A survey of maximum atomic spin moment and degree of spin polarisation near the Fermi level in crystals of space group Fm-3m

Calculations with PBEsol in SIESTA supplied the maximum atomic spin moment and degree of spin polarisation near the Fermi level for the 9 crystals of space group Fm-3m listed here. Relaxation of the crystal structures preceded these calculations and was carried out with r2SCAN. The column for mean atomic mass stands apart from the others, since it is obtained from the formula alone.

```
crystal     max. spin moment of an atom (μB)  mean atomic mass (u)  degree of spin polarisation (%)
La2TiCoO6                               2.49                  48.1                            76.18
Ba2MnMoO6                               4.23                  52.2                            21.46
Ba2FeMoO6                               3.66                  52.2                           100.00
Ba2CoMoO6                               2.57                  52.6                            99.94
Ba2AlOsO6                               1.54                  58.8                            15.45
Ba2FeBiO6                               2.52                  63.5                            46.50
Ba2TaRuO6                               0.72                  65.3                            71.91
La2MnAlSe6                              3.53                  83.4                            85.47
La2AlFeSe6                              3.01                  83.4                            36.26
```

No consistent connection between maximum atomic spin moment and degree of spin polarisation near the Fermi level can be read from these values. Those 3 crystals that contain molybdenum average 3.49 μB in maximum atomic spin moment, while the remaining ones average 2.30 μB.